The band gap and ionisation energy of films with (110) faces

The table lists the band gap and ionisation energy of 19 films with (110) faces, calculated with HSE06@PBE in GPAW. These calculations start from structures relaxed with r2SCAN.

| crystal | crystal structure | film | band gap (eV) | ionisation energy (eV) |
|---|---|---|---|---|
| BAs(110) | zinc blende | 6.8 Å | 1.26 | 5.652 |
| GaAs(110) | zinc blende | 10.1 Å | 1.39 | 5.284 |
| AlAs(110) | zinc blende | 8.0 Å | 1.86 | 5.781 |
| Cs2Te3(110) | Cmc2_1 | 6.9 Å | 1.87 | 4.427 |
| Li4HN(110) | I4_1/a | 3.4 Å | 2.28 | 3.615 |
| AgInTe2(110) | I-42d | 4.5 Å | 2.37 | 5.926 |
| Cs2PtBr6(110) | Fm-3m | 11.3 Å | 2.39 | 7.130 |
| ZnO(110) | zinc blende | 9.7 Å | 2.78 | 7.404 |
| C(110) | diamond | 7.5 Å, H-capped | 2.94 | 3.734 |
| BeS(110) | zinc blende | 5.2 Å | 3.33 | 7.208 |
| MgSe(110) | zinc blende | 16.8 Å | 3.66 | 6.849 |
| ZnS(110) | zinc blende | 3.9 Å | 4.01 | 6.952 |
| NaNO2(110) | Imm2 | 15.2 Å | 4.36 | 6.993 |
| Cs2IBr(110) | P4/mmm | 15.5 Å | 4.57 | 5.802 |
| SiO2(110) | C222_1 | 8.8 Å | 4.66 | 8.338 |
| HfO2(110) | I4_1/amd | 5.6 Å | 5.51 | 7.925 |
| Cs2SiF6(110) | Fm-3m | 6.3 Å | 8.40 | 9.472 |
| Rb2SiF6(110) | Fm-3m | 5.9 Å | 8.63 | 9.795 |
| K2SiF6(110) | Fm-3m | 11.4 Å | 8.99 | 10.105 |

In most cases, the band gap is larger where the ionisation energy is higher. ZnO(110) departs from this trend: its ionisation energy of 7.404 eV exceeds the 5.802 eV of Cs2IBr(110), yet its band gap of 2.78 eV is smaller than the 4.57 eV of Cs2IBr(110). A mean ionisation energy of 9.791 eV is found for the 3 crystals that contain fluorine, against 6.189 eV for all others.